Electron affinity, band gap and ionisation energy calculated for films that contain lithium

For 8 films that contain lithium, the electron affinity, band gap and ionisation energy were obtained from HSE06 calculations in VASP 6.6.1 and are collected in the following table. The atomic positions and cell parameters had been optimized with PBEsol before these calculations were performed.

```
crystal         crystal structure                     film  electron affinity (eV)  band gap (eV)  ionisation energy (eV)
Li2SnN2(11-20)              P-3m1                    4.9 Å                    3.42            1.5                     4.9
Li9AgO5(311)                    –  14 Å, Ag at the surface                    3.00            2.1                     5.1
LiBeAs(100)                P4/nmm                   11.2 Å                    2.68            1.8                     4.5
LiAgCl2(11-20)                R3m                    4.0 Å                    2.54            4.8                     7.3
NaLi5P2(11-20)               P3m1                    8.6 Å                    2.25            1.7                     3.9
Li3Bi(0001)              P6_3/mmc                   12.7 Å                    2.09            1.2                     3.3
RbLiSe(100)                P4/nmm                   11.4 Å                    1.66            2.9                     4.6
Li2Se(111)           antifluorite                   17.2 Å                    1.13            4.0                     5.2
```

Crystals with a larger band gap tend to have a higher ionisation energy as well. This tendency does not hold for LiBeAs(100) and Li2SnN2(11-20). Although LiBeAs(100) has the larger band gap of the two (1.8 eV against 1.5 eV), its ionisation energy, 4.5 eV, is lower than that of Li2SnN2(11-20), 4.9 eV. Among the crystals considered, LiAgCl2(11-20) has the largest band gap, at 4.8 eV, while the smallest band gap, 1.2 eV, is obtained for Li3Bi(0001).